This table lists the elastic constant C11, elastic constant C13 and minimum optical phonon frequency of 15 crystals of space group P4/mmm that contain oxygen, which I calculated with MACE-MPA-0 in MACE. The mean atomic mass follows from the chemical formula alone, so it is not a computed result.

| crystal | C11 (GPa) | mean atomic mass (u) | C13 (GPa) | min. optical phonon at Γ (cm⁻¹) |
|---|---|---|---|---|
| NaLaTi2O6 | 331 | 35 | 130 | -40 |
| Sr2TiCrO6 | 269 | 37 | 103 | -44 |
| KLaNb2O6 | 311 | 46 | 107 | -52 |
| NaLaRu2O6 | 235 | 46 | 141 | 10 |
| Ca2AlAuO4 | 224 | 46 | 37 | -182 |
| Ba2MnCoO6 | 159 | 48 | 59 | -137 |
| Ca2GaAuO4 | 214 | 51 | 17 | -141 |
| Zr2CO | 401 | 53 | 141 | 148 |
| Ba2NbGaO6 | 259 | 53 | 90 | -67 |
| Ca2InAuO4 | 216 | 57 | 6 | -132 |
| LuTiSO2 | 338 | 57 | 47 | -206 |
| SrNbSeO2 | 251 | 58 | 33 | -120 |
| LaTiSeO2 | 248 | 60 | 49 | -163 |
| BaNb2PbO6 | 286 | 63 | 114 | 12 |
| BaPbO2 | 118 | 94 | 50 | -261 |

As a rule, the minimum optical phonon frequency is higher where the elastic constant C13 is higher, though not in every case. BaPbO2 has a higher elastic constant C13 than Ca2InAuO4 (50 GPa against 6 GPa), yet its minimum optical phonon frequency is lower (-261 cm⁻¹ against -132 cm⁻¹). In the series Ca2AlAuO4 -182 cm⁻¹, Ca2GaAuO4 -141 cm⁻¹, Ca2InAuO4 -132 cm⁻¹, only one element changes, moving down a group of the periodic table, and the minimum optical phonon frequency rises at every step. I write imaginary frequencies with a minus sign. A structure with such a frequency is not stable in the form shown here.